Below you'll find minimum direct gap, ionisation energy and electron affinity of 7 films with (11-20) faces, as calculated with r2SCAN+D4 in the unnamed plane-wave code. Before these runs, all structures were relaxed with PBE.

```
crystal          crystal structure    film  minimum direct gap (eV)  ionisation energy (eV)  electron affinity (eV)
InCuO2(11-20)             P6_3/mmc   8.4 Å                     0.40                    4.63                   4.232
CdHgTeS(11-20)                P3m1   8.9 Å                     1.34                    5.78                   4.447
MgHgTeSe(11-20)                R3m  11.2 Å                     1.45                    5.54                   4.095
Al2PN(11-20)                  P3m1   8.7 Å                     1.52                    5.27                   3.747
Mg3ZnO4(11-20)                R-3m   6.0 Å                     1.94                    5.02                   3.075
GaInAs2(11-20)                P3m1   4.2 Å                     2.02                    5.66                   3.636
Ga5As2P3(11-20)                R3m   4.0 Å                     2.24                    5.70                   3.628
```

Of all entries, Ga5As2P3(11-20) shows the largest minimum direct gap, 2.24 eV, and InCuO2(11-20) the smallest, 0.40 eV. By and large, the minimum direct gap is smaller for crystals whose electron affinity is larger. CdHgTeS(11-20) goes against this: its electron affinity is larger than that of InCuO2(11-20) (4.447 eV against 4.232 eV), yet its minimum direct gap is larger, 1.34 eV against 0.40 eV.